# Mean nearest-neighbour distance and surface energy for a set of films with (11-20) faces

I calculated the mean nearest-neighbour distance and surface energy of 10 films with (11-20) faces with SevenNet-0 in SevenNet 0.13.0, and the results are in the table below.

\begin{tabular}{lrrrr}
\hline
crystal & crystal structure & film & mean nearest-neighbour distance (Å) & surface energy (J/m²) \\
\hline
Zr3NbC4(11-20) & R-3m & 6.6 Å & 2.1878 & 2.92 \\
CeNiAs(11-20) & P6\_3/mmc & 4.0 Å & 2.4437 & 1.12 \\
Ga2SbP(11-20) & P3m1 & 8.1 Å & 2.4383 & 0.36 \\
NiPt(11-20) & R-3m & 5.4 Å & 2.4897 & 2.07 \\
Bi(11-20) & R-3m & 9.2 Å & 3.0747 & 0.20 \\
SiSnC(11-20) & P3m1 & 3.6 Å & 2.0646 & 1.04 \\
Al5Ag2(11-20) & R-3m & 5.7 Å & 2.6601 & 0.76 \\
MgSiO3(11-20) & R-3 & 4.7 Å & 1.7780 & 1.16 \\
ZnCd4Te4Se(11-20) & R3m & 6.7 Å & 2.7070 & 0.19 \\
GaSb(11-20) & wurtzite & 8.8 Å & 2.6570 & 0.32 \\
\hline
\end{tabular}

Of all the crystals here, Zr3NbC4(11-20) has the highest surface energy (2.92 J/m²), while ZnCd4Te4Se(11-20) has the lowest (0.19 J/m²). Crystals with a higher surface energy mostly have a smaller mean nearest-neighbour distance. This does not hold for NiPt(11-20) and SiSnC(11-20). Although NiPt(11-20) has a higher surface energy, 2.07 J/m² against 1.04 J/m², its mean nearest-neighbour distance of 2.4897 Å is larger than the 2.0646 Å of SiSnC(11-20).